**The ionisation energy, electron affinity and minimum direct gap of films with (001) faces**

Below you will find 8 films with (001) faces, each with its ionisation energy, electron affinity and minimum direct gap. These numbers were calculated, not measured: the method is r2SCAN, and the program is VASP. Before these calculations, the crystal structures had been relaxed with a different method, PBE.

<table>
<tr><th>crystal</th><th>crystal structure</th><th>film</th><th>ionisation energy (eV)</th><th>electron affinity (eV)</th><th>minimum direct gap (eV)</th></tr>
<tr><td>SiGeO4(001)</td><td>P2/c</td><td>7.0 Å</td><td>7.621</td><td>4.287</td><td>3.3</td></tr>
<tr><td>Al4GeO8(001)</td><td>C2/m</td><td>22.9 Å</td><td>6.917</td><td>4.395</td><td>2.5</td></tr>
<tr><td>MgO(001)</td><td>rock salt</td><td>12.7 Å</td><td>5.487</td><td>1.250</td><td>4.2</td></tr>
<tr><td>Ge(001)</td><td>P4_32_12</td><td>5.4 Å, H-capped</td><td>5.399</td><td>3.340</td><td>2.2</td></tr>
<tr><td>Si(001)</td><td>C2/m</td><td>11.1 Å, H-capped</td><td>5.152</td><td>3.830</td><td>1.6</td></tr>
<tr><td>TiWO4(001)</td><td>P2_1/c</td><td>9.9 Å</td><td>5.074</td><td>4.658</td><td>0.8</td></tr>
<tr><td>PbTe(001)</td><td>rock salt</td><td>13.1 Å</td><td>4.814</td><td>3.392</td><td>1.4</td></tr>
<tr><td>Sc2InN3(001)</td><td>–</td><td>14 Å, In at the surface</td><td>4.048</td><td>3.463</td><td>0.6</td></tr>
</table>

Of all the crystals in the table, MgO(001) has the largest minimum direct gap, 4.2 eV, and Sc2InN3(001) has the smallest, 0.6 eV. There is a tendency here: a larger minimum direct gap usually goes along with a higher ionisation energy.

Here is one case that does not fit: the minimum direct gap is 4.2 eV for MgO(001) and 3.3 eV for SiGeO4(001), while the ionisation energy is 5.487 eV for MgO(001) and 7.621 eV for SiGeO4(001), so MgO(001) has the lower ionisation energy of the two. Averaged over the 4 crystals that contain oxygen, the minimum direct gap is 2.7 eV. Over all the others, it is 1.4 eV.